For 8 crystals of space group I4/mmm, the table shows mean nearest-neighbour distance and density. These are results of PET-OMat-S+D3(BJ) calculations run in UPET. Mean atomic mass is taken from the formula rather than calculated.

```
crystal         mean nearest-neighbour distance (Å)  density (g/cm³)  mean atomic mass (u)
GeF4                                         1.7963             3.87                  29.7
InO                                          2.2135             5.85                  65.4
Sc3Ga2N5                                     2.1681             5.35                  34.4
Au5HCl4                                      2.1911             7.83                 112.8
BaO2                                         1.8937             5.56                  56.4
Sc3Al2N5                                     2.1065             4.21                  25.9
Cs4NaLiSb2Cl12                               2.8354             3.36                  61.5
Ba4Bi2O                                      3.0436             6.27                 140.5
```

Crystals with a larger mean nearest-neighbour distance mostly have a higher mean atomic mass as well. Cs4NaLiSb2Cl12 goes against this. Its mean nearest-neighbour distance is larger than that of Au5HCl4 (2.8354 Å against 2.1911 Å), yet its mean atomic mass is lower (61.5 u against 112.8 u). Sc3Ga2N5 and Au5HCl4 have nearly the same mean nearest-neighbour distance (2.1681 Å and 2.1911 Å) but clearly different mean atomic mass: 34.4 u against 112.8 u. The smallest mean nearest-neighbour distance is that of GeF4, 1.7963 Å. The largest is that of Ba4Bi2O, 3.0436 Å.